The table lists the maximum zone-centre phonon frequency without LO shift and shear modulus of 13 crystals of two elements, calculated with PBEsol in Quantum ESPRESSO 7.5.

| crystal | structure | max. phonon at Γ, no LO shift (cm⁻¹) | shear modulus (GPa) |
|---|---|---|---|
| AlRh7 | Fm-3m | 286.7 | 152.5 |
| VPt | Pmma | 265.9 | 132.2 |
| VMn | CsCl type | 257.1 | 128.6 |
| ZrO2 | P4_2/nmc | 640.6 | 75.6 |
| AlP | wurtzite | 434.0 | 44.3 |
| ScN | zinc blende | 502.1 | 44.2 |
| CuAg7 | Fm-3m | 198.2 | 41.9 |
| SrSi2 | P4_332 | 419.0 | 31.9 |
| YIn3 | Cu3Au type | 166.4 | 30.4 |
| CdAu3 | Cu3Au type | 148.2 | 23.7 |
| CdTe2 | Pa-3 | 176.5 | 14.9 |
| SrI2 | fluorite | 88.3 | 8.3 |
| CsAu | CsCl type | 60.0 | 8.3 |

Crystals with a higher shear modulus tend to have a higher maximum zone-centre phonon frequency without LO shift as well. The trend does not hold for VPt and ScN. Although the shear modulus of VPt is higher (132.2 GPa compared with 44.2 GPa), its maximum zone-centre phonon frequency without LO shift is lower, at 265.9 cm⁻¹ against 502.1 cm⁻¹. ZrO2 has the highest maximum zone-centre phonon frequency without LO shift in the table, and CsAu has the lowest maximum zone-centre phonon frequency without LO shift.